### Computed density and volume per atom of crystals of four elements

For 9 crystals of four elements, the density and volume per atom were computed at the PET-OMAD-S level with UPET. The values are given in the table. The mean atomic mass in the table was obtained directly from the formula and not from the calculations.

```json
[
  {"crystal": "MgHf2ZnO6", "structure": "R3", "density (g/cm³)": 7.92, "mean atomic mass (u)": 54.3, "volume per atom (Å³)": 11.37},
  {"crystal": "La2ScAlO6", "structure": "P4/mmm", "density (g/cm³)": 6.09, "mean atomic mass (u)": 44.6, "volume per atom (Å³)": 12.16},
  {"crystal": "TiSnPb2O6", "structure": "Amm2", "density (g/cm³)": 8.60, "mean atomic mass (u)": 67.7, "volume per atom (Å³)": 13.08},
  {"crystal": "Y6ScInN8", "structure": "P2/m", "density (g/cm³)": 6.12, "mean atomic mass (u)": 50.3, "volume per atom (Å³)": 13.66},
  {"crystal": "Al10Co3PtRh", "structure": "Pm", "density (g/cm³)": 5.31, "mean atomic mass (u)": 49.6, "volume per atom (Å³)": 15.53},
  {"crystal": "Ba2NiPtSe6", "structure": "P-3m1", "density (g/cm³)": 6.84, "mean atomic mass (u)": 100.2, "volume per atom (Å³)": 24.34},
  {"crystal": "Mg2AlAgSe4", "structure": "I-42m", "density (g/cm³)": 4.13, "mean atomic mass (u)": 62.4, "volume per atom (Å³)": 25.10},
  {"crystal": "GeBiAsTe4", "structure": "I-4m2", "density (g/cm³)": 6.97, "mean atomic mass (u)": 123.8, "volume per atom (Å³)": 29.52},
  {"crystal": "CsCdBrCl2", "structure": "P4/mmm", "density (g/cm³)": 4.41, "mean atomic mass (u)": 79.2, "volume per atom (Å³)": 29.80}
]
```

The extremes of the volume per atom were 29.80 Å³ for CsCdBrCl2 and 11.37 Å³ for MgHf2ZnO6. A larger volume per atom was, as a rule, accompanied by a higher mean atomic mass.

The tendency did not hold for Al10Co3PtRh compared with MgHf2ZnO6: with a larger volume per atom (15.53 Å³ against 11.37 Å³), Al10Co3PtRh had a lower mean atomic mass, 49.6 u against 54.3 u. For GeBiAsTe4 and CsCdBrCl2, the volume per atom was almost equal (29.52 Å³ against 29.80 Å³), whereas the mean atomic mass differed clearly (123.8 u against 79.2 u).